Using VASP 6.6.1 with r2SCAN, density of states near the Fermi level, formation energy and density were calculated for 18 crystals that contain chromium. The table gives the results. Mean atomic masses come from the formulas, not from the calculations.

| crystal | structure | DOS within 0.2 eV of the Fermi level (states/eV per atom) | formation energy (eV/atom) | density (g/cm³) | mean atomic mass (u) |
|---|---|---|---|---|---|
| Cr3Mo3Sn2 | R32 | 0.8 | 0.29 | 9.38 | 85 |
| Cr5Mo3 | P4/mmm | 0.6 | 0.25 | 8.74 | 68 |
| CrAs | NiAs type | 0.4 | -0.40 | 6.20 | 63 |
| Cr3Ge | P6_3/mmc | 0.8 | 0.25 | 7.89 | 57 |
| HfTiCrN3 | Imm2 | 0.3 | -1.58 | 8.71 | 53 |
| VCr | CsCl type | 1.0 | 0.05 | 7.05 | 51 |
| CrAl2FeCo4 | R-3m | 0.5 | -0.31 | 7.29 | 50 |
| NbCrSiC | Pmm2 | 0.6 | 0.07 | 6.21 | 46 |
| Li2CrSe2 | P-4m2 | 0.4 | -1.03 | 3.52 | 45 |
| CrMoN2 | P6_3/mmc | 0.6 | -0.45 | 8.11 | 44 |
| ZrCrN2 | P4/mmm | 0.3 | -1.36 | 6.50 | 43 |
| Sr2CrO4 | I4/mmm | 0.4 | -2.79 | 5.31 | 42 |
| Cr2AlC | P6_3/mmc | 0.7 | -0.07 | 5.43 | 36 |
| Cr2AlB | P6_3/mmc | 0.8 | 0.03 | 5.23 | 35 |
| TiCrAlC | P-3m1 | 0.4 | -0.43 | 4.68 | 35 |
| Ti2Cr2C3 | C2/m | 0.7 | -0.54 | 5.35 | 34 |
| V4CrN5 | I4/m | 0.7 | -1.10 | 6.18 | 33 |
| TiCrN2 | P4/mmm | 0.3 | -1.39 | 5.72 | 32 |

Sorting by density puts the crystals roughly, but not strictly, in order of rising mean atomic mass. Not every pair fits. V4CrN5 has 6.18 g/cm³ for the density and Li2CrSe2 has 3.52 g/cm³, but the mean atomic mass of V4CrN5 (33 u) is lower than that of Li2CrSe2 (45 u). Why Li2CrSe2 is less dense than V4CrN5 despite heavier atoms: more room per atom. Each atom takes 21.130 Å³ in Li2CrSe2 and 8.757 Å³ in V4CrN5. With density equal to mean atomic mass over volume per atom, this is the reason. Compare CrMoN2 with CrAs as well. The density of CrMoN2 is higher (8.11 g/cm³ vs 6.20 g/cm³), while the mean atomic mass of CrMoN2 is lower (44 u vs 63 u). Density is mean atomic mass over volume per atom. For CrAs the atoms are heavier, but the volume per atom is 16.999 Å³ against 9.011 Å³ for CrMoN2. This larger volume makes CrAs the less dense crystal. The density ranges from 3.52 g/cm³ for Li2CrSe2 to 9.38 g/cm³ for Cr3Mo3Sn2. The 3 crystals that contain molybdenum have a mean density of 8.74 g/cm³. The others average 6.08 g/cm³. CrAs and V4CrN5 have nearly the same density (6.20 g/cm³ and 6.18 g/cm³) but clearly different mean atomic masses: 63 u and 33 u.